# Comparison of crystals that contain calcium by refractive index at 193 nm and refractive index at 589 nm

Below are the refractive index at 193 nm and refractive index at 589 nm of 6 crystals that contain calcium, obtained from r2SCAN (shifted to the G0W0@r2SCAN gap) calculations in VASP.

```
crystal             refractive index at 193 nm  refractive index at 589 nm
Ca2ZrTiO6 (P4/mmm)                       2.091                       2.079
CaWS4 (I4_1/a)                           2.102                       2.876
SrCaZr2O6 (P4/mmm)                       2.701                       1.968
CaWSe4 (I4_1/a)                          1.746                       3.592
SrCaSn2O6 (P4/mmm)                       2.140                       1.855
CaWO4 (I4_1/a)                           2.596                       1.951
```

Ordered by refractive index at 193 nm, the crystals fall roughly into the reverse order of refractive index at 589 nm. One departure from this trend concerns SrCaZr2O6 and SrCaSn2O6. Although the refractive index at 193 nm of SrCaZr2O6 is higher (2.701 versus 2.140), its refractive index at 589 nm is higher (1.968 versus 1.855).

Although the refractive index at 193 nm is almost equal for the two crystals (2.091 for Ca2ZrTiO6, 2.102 for CaWS4), they differ clearly in refractive index at 589 nm (2.079 against 2.876). The crystals CaWO4 1.951, CaWS4 2.876, CaWSe4 3.592 differ only in one element, taken from successive rows of the same group, and their refractive index at 589 nm increases throughout. At the top of the refractive index at 589 nm scale stands CaWSe4 with 3.592, at the bottom SrCaSn2O6 with 1.855.